### Calculated values: density, volume per atom and minimum direct gap of crystals of four elements

The table lists the density, volume per atom and minimum direct gap of 6 crystals of four elements, calculated with r2SCAN in VASP 6.6.1. Mean atomic masses in the table follow from the formulas and are not outputs of the calculations.

<table>
<tr><th>crystal</th><th>structure</th><th>density (g/cm³)</th><th>volume per atom (Å³)</th><th>minimum direct gap (eV)</th><th>mean atomic mass (u)</th></tr>
<tr><td>La2TaAlO7</td><td>Cmmm</td><td>6.3</td><td>14.26</td><td>1.3</td><td>54.34</td></tr>
<tr><td>ScInCu2O4</td><td>P2/m</td><td>5.5</td><td>13.33</td><td>1.7</td><td>43.86</td></tr>
<tr><td>MgZn2PbTe4</td><td>P-4m2</td><td>5.3</td><td>34.02</td><td>1.7</td><td>109.08</td></tr>
<tr><td>AlAg2BSe4</td><td>I-4</td><td>5.4</td><td>21.81</td><td>1.9</td><td>71.18</td></tr>
<tr><td>Sc3Al3In2N8</td><td>Cm</td><td>5.4</td><td>10.67</td><td>2.3</td><td>34.84</td></tr>
<tr><td>RbScTiO4</td><td>I4mm</td><td>3.8</td><td>15.19</td><td>2.7</td><td>34.61</td></tr>
</table>

Crystals with a higher density generally have a smaller minimum direct gap. AlAg2BSe4 has a higher density than MgZn2PbTe4 (5.4 g/cm³ against 5.3 g/cm³), yet its minimum direct gap is larger, at 1.9 eV against 1.7 eV.

La2TaAlO7 shows the highest density in the table (6.3 g/cm³), while RbScTiO4 shows the lowest density (3.8 g/cm³). ScInCu2O4 and Sc3Al3In2N8 have nearly the same density (5.5 g/cm³ and 5.4 g/cm³) but clearly different values of the minimum direct gap, at 1.7 eV and 2.3 eV.